The table below lists the maximum gap near the Fermi level and substitution energy of 10 lead-doped crystals that contain nitrogen, as calculated with PBEsol in VASP.

```
crystal     crystal structure                      defect  max. gap near the Fermi level (eV)  substitution energy (eV)
Sc3In2N5                 C2/m  Pb-doped, cell of 30 atoms                               0.888                      2.43
Sc3Ga2InN6                 Cm  Pb-doped, cell of 48 atoms                               0.995                      2.69
YScGaN3                  P3m1  Pb-doped, cell of 24 atoms                               0.763                      3.13
Ca4GeN4                P2_1/c  Pb-doped, cell of 36 atoms                               1.246                      3.34
Sc2GaInN4              P2_1/m  Pb-doped, cell of 32 atoms                               0.820                      3.49
YGaN2                   P-4m2  Pb-doped, cell of 32 atoms                               0.517                      4.48
Sc3AlN4                I4/mmm  Pb-doped, cell of 32 atoms                               0.429                      5.16
Al2Ga3InN6                 Pm  Pb-doped, cell of 24 atoms                               0.737                      5.71
Sc5GaN6                  C2/m  Pb-doped, cell of 36 atoms                               0.634                      7.19
BN                zinc blende  Pb-doped, cell of 54 atoms                               3.641                     16.14
```

The substitution energy ranges from 2.43 eV for Pb-doped Sc3In2N5 to 16.14 eV for Pb-doped BN. When the maximum gap near the Fermi level is compared with the substitution energy, no consistent pattern is found for these crystals.

The defects considered carry no charge, and the atoms added or removed are exchanged with the pure elements.